Crystals of space group R3m and their calculated formation energy, minimum direct gap and effective hole mass

Gathered in the table are 9 crystals of space group R3m, together with their formation energy, minimum direct gap and effective hole mass as calculated with VASP 6.6.1 using PBEsol.

```
crystal,formation energy (eV/atom),minimum direct gap (eV),hole mass (mₑ)
BaSrTi2O6,-3.2670,2.066,1.31
Mg3ScGaO6,-2.7669,2.698,1.21
ZrHfPb2O6,-2.6172,2.970,0.84
Mg5Te4S,-0.9007,1.792,0.47
MgZn4Se2S3,-0.8575,1.624,0.35
ZnBeSe2,-0.6931,2.225,0.32
AlCdSbSe,-0.3686,0.384,0.15
Pb5Se4S,-0.3194,1.051,0.53
AlIn6As2P5,-0.2253,0.344,0.10
```

Taken together, the entries show the formation energy falling as the effective hole mass grows in most cases, so that a larger effective hole mass mostly goes with a lower formation energy. One pair that goes against it is Pb5Se4S and MgZn4Se2S3. Although Pb5Se4S has the larger effective hole mass, 0.53 mₑ compared with 0.35 mₑ, its formation energy of -0.3194 eV/atom is higher than the -0.8575 eV/atom of MgZn4Se2S3.